## Minimum direct gap and mean nearest-neighbour distance of crystals of space group P6_3/mmc

The values of minimum direct gap and mean nearest-neighbour distance in this table are calculated, not measured. They come from rSCAN runs in VASP for 8 crystals of space group P6_3/mmc. The mean atomic mass needs no calculation. The formula fixes it.

```
crystal  minimum direct gap (eV)  mean nearest-neighbour distance (Å)  mean atomic mass (u)
K3Sb                        0.71                                3.553                 59.76
PbTe                        1.36                                3.179                167.40
Na3Sb                       0.88                                3.114                 47.68
RbCdBr3                     3.39                                2.989                 87.52
Li3Sb                       2.26                                2.709                 35.65
Si                          1.61                                2.350                 28.09
MgS2                        1.41                                2.249                 29.48
MgO                         4.12                                2.005                 20.15
```

Where the mean nearest-neighbour distance is larger, the mean atomic mass is mostly higher too. K3Sb has a larger mean nearest-neighbour distance than PbTe, at 3.553 Å against 3.179 Å. Yet its mean atomic mass is lower, at 59.76 u against 167.40 u.